The table below lists the minimum direct gap, effective hole mass, density and formation energy of 10 crystals of space group I4/mmm, as calculated with PBEsol in Quantum ESPRESSO.

```
crystal     minimum direct gap (eV)  hole mass (mₑ)  density (g/cm³)  formation energy (eV/atom)
K2ZnCl2F2                     4.681             0.9              2.7                       -2.05
K2CdCl2F2                     4.433             0.7              2.8                       -2.00
K2HgCl2F2                     3.303             0.5              3.5                       -1.74
Ca2SiO4                       5.076             1.1              3.9                       -3.06
Mg4CdO5                       2.827             0.6              4.7                       -2.36
Ba3Sc2O5F2                    4.165             1.8              5.5                       -3.44
Ba3Y2O5F2                     3.708             1.1              5.5                       -3.36
Sr3Ga2O6                      2.050             1.1              5.6                       -2.49
La2ZnO4                       2.600             0.7              7.1                       -2.82
Ba3Bi2O6                      0.903             0.2              7.3                       -2.03
```

There is a tendency for density and minimum direct gap to run in opposite directions: a higher density generally comes with a smaller minimum direct gap. Not every pair fits, however. For Ca2SiO4 and K2CdCl2F2 the density is 3.9 g/cm³ and 2.8 g/cm³, and the minimum direct gap is 5.076 eV and 4.433 eV, so the higher density here goes with the larger minimum direct gap. Ba3Sc2O5F2 and K2HgCl2F2 also run against the tendency. Although the density of Ba3Sc2O5F2 is higher (5.5 g/cm³, compared with 3.5 g/cm³ for K2HgCl2F2), its minimum direct gap is larger, at 4.165 eV as opposed to 3.303 eV. Compare Ba3Sc2O5F2 and Sr3Ga2O6. Their density is almost equal, at 5.5 g/cm³ and 5.6 g/cm³, whereas the minimum direct gap is 4.165 eV for the one and 2.050 eV for the other.